Point defects in crystals that contain antimony, distance to the site's neighbours and change in volume per atom

Below are 14 point defects in crystals that contain antimony with their distance to the site's neighbours and change in volume per atom. I computed every value in Quantum ESPRESSO at the PBEsol level.

```
crystal    crystal structure                                            defect  mean distance to neighbours (Å)  change in volume (%)
GeSnSb2                  R3m                                            25% Se                            2.739                -4.481
Bi3Sb                    R3m  25% Ge, +1.5% biaxial strain in the (0001) plane                            3.108                -1.101
Rh4SbAs                 R-3m                                             25% P                            2.409                -1.120
BiSb3                    R3m                        Sn-doped, cell of 28 atoms                            3.098                -0.002
CdSnSbP                  R3m                        Si-doped, cell of 28 atoms                            2.541                -0.103
GaInSbP                 P3m1                                            25% Si                            2.464                -0.999
GaIn2SbP2               P3m1                        Fe-doped, cell of 24 atoms                            2.338                -2.358
GaInSb2                P-4m2                                            25% Sn                            2.852                 3.991
BaCdSbF               P4/nmm                                          12.5% Si                            2.721                -1.147
In3SbAs2                P3m1                         S-doped, cell of 24 atoms                            2.666                -1.531
MgCuSb          half-Heusler                                          12.5% Ag                            2.663                -0.375
K2NbSbO6              P4/mmm                        Hf-doped, cell of 40 atoms                            2.062                 1.530
Cu2Sb                 P4/nmm                        Au-doped, cell of 24 atoms                            2.762                 2.252
Y2CoAgSb2                R3m                                            25% Pt                            2.822                -0.330
```

Across this table, the distance to the site's neighbours shows no clear dependence on the change in volume per atom.